Substitution energy and distance to the site's neighbours across sulfur-doped crystals that contain nitrogen

Using VASP with PBEsol, we obtained the substitution energy and distance to the site's neighbours of 9 sulfur-doped crystals that contain nitrogen, listed in the table below.

| crystal | crystal structure | defect | substitution energy (eV) | mean distance to neighbours (Å) |
|---|---|---|---|---|
| GaIn2N3 | P6_3mc | S-doped, cell of 36 atoms | 0.61 | 2.42 |
| Zr4C3N | R-3m | S-doped, cell of 32 atoms | 1.51 | 2.48 |
| Zr2CN | R-3m | S-doped, cell of 28 atoms | 1.64 | 2.47 |
| InAlN2 | R3m | S-doped, cell of 28 atoms | 1.71 | 2.37 |
| Sc3AlN4 | Pmmm | S-doped, +0.75% biaxial strain in the (100) plane, cell of 32 atoms | 1.72 | 2.36 |
| NbN | NiAs type | S-doped, cell of 36 atoms | 3.33 | 2.33 |
| Si5GeN8 | I-4 | S-doped, cell of 28 atoms | 4.47 | 2.20 |
| Si3N4 | P6_3/m | S-doped, cell of 42 atoms | 5.63 | 2.18 |
| AlN | P6_3/mmc | S-doped, cell of 48 atoms | 5.67 | 2.23 |

- The distance to the site's neighbours spans from 2.18 Å for S-doped Si3N4 to 2.48 Å for S-doped Zr4C3N.
- In most pairs of crystals, the one with the larger distance to the site's neighbours has the lower substitution energy.
- Compare S-doped Zr4C3N and S-doped GaIn2N3: the distance to the site's neighbours is 2.48 Å for S-doped Zr4C3N and 2.42 Å for S-doped GaIn2N3, while the substitution energy is 1.51 eV and 0.61 eV. Against the tendency, the substitution energy of S-doped Zr4C3N is higher.

All defects are treated as neutral. Their energies refer to exchange of atoms with the pure elements.